Table of volume per atom, formation energy, density and bulk modulus for crystals of two elements

This table gives calculated values of the volume per atom, formation energy, density and bulk modulus for 10 crystals of two elements. The calculations were carried out with HSE06 in the unnamed code.

| crystal | volume per atom (Å³) | formation energy (eV/atom) | density (g/cm³) | bulk modulus (GPa) |
|---|---|---|---|---|
| In5Ag (P4/mmm) | 24.79 | 0.0011 | 7.61 | 43.2 |
| AlSe (rock salt) | 19.87 | −0.4621 | 4.43 | 73.1 |
| TaNb (R-3m) | 18.41 | 0.0554 | 12.35 | 200.1 |
| MoP2 (C2/m) | 14.28 | −0.5766 | 6.12 | 204.0 |
| Cr2Al (I4/mmm) | 12.20 | 0.5374 | 5.94 | 206.1 |
| Nb3W (Fm-3m) | 17.16 | −0.0171 | 11.19 | 213.1 |
| NiMo3 (Pm-3n) | 14.12 | 0.1554 | 10.19 | 275.9 |
| TiRh7 (Fm-3m) | 13.60 | −0.3982 | 11.72 | 278.6 |
| TiIr7 (Fm-3m) | 14.04 | −0.4237 | 20.61 | 366.3 |
| IrW (Pmma) | 14.72 | −0.3296 | 21.22 | 374.9 |

In this set, IrW stands at the top in density, with 21.22 g/cm³, and AlSe at the bottom, with 4.43 g/cm³. A higher density usually goes together with a higher bulk modulus in this table. Not every pair follows this rule. With 12.35 g/cm³ against 10.19 g/cm³, TaNb has a higher density than NiMo3, but its bulk modulus is lower: 200.1 GPa compared with 275.9 GPa.